All mean nearest-neighbour distance and surface energy values in the following table come from MACE-MPA-0 calculations in MACE. The table covers 9 films with (10-10) faces.

\begin{tabular}{lrrrr}
\hline
crystal & crystal structure & film & mean nearest-neighbour distance (Å) & surface energy (J/m²) \\
\hline
ZrO(10-10) & P-62m & 7.6 Å & 2.211 & 0.89 \\
AlIn5N6(10-10) & P31m & 15.8 Å & 2.054 & 1.34 \\
Cr2GaC(10-10) & P6\_3/mmc & 4.9 Å & 2.129 & 2.38 \\
Co2NiSi6(10-10) & P-3m1 & 6.5 Å & 2.281 & 1.62 \\
CrTe(10-10) & NiAs type & 3.6 Å & 2.811 & 0.39 \\
Cu3AuSn4(10-10) & P-3m1 & 7.4 Å & 2.617 & 0.57 \\
SiO2(10-10) & P3\_121 & 7.2 Å & 1.572 & 2.28 \\
Na2Li4InSb(10-10) & R-3m & 5.6 Å & 2.839 & 0.45 \\
Nb2CO(10-10) & R-3m & 3.7 Å & 2.105 & 2.01 \\
\hline
\end{tabular}

As a rule, where the mean nearest-neighbour distance is larger, the surface energy is lower. There are exceptions, such as Cr2GaC(10-10) and AlIn5N6(10-10): Cr2GaC(10-10) has the larger mean nearest-neighbour distance (2.129 Å against 2.054 Å), yet its surface energy is higher (2.38 J/m² against 1.34 J/m²). The surface energy ranges from 0.39 J/m² for CrTe(10-10) up to 2.38 J/m² for Cr2GaC(10-10).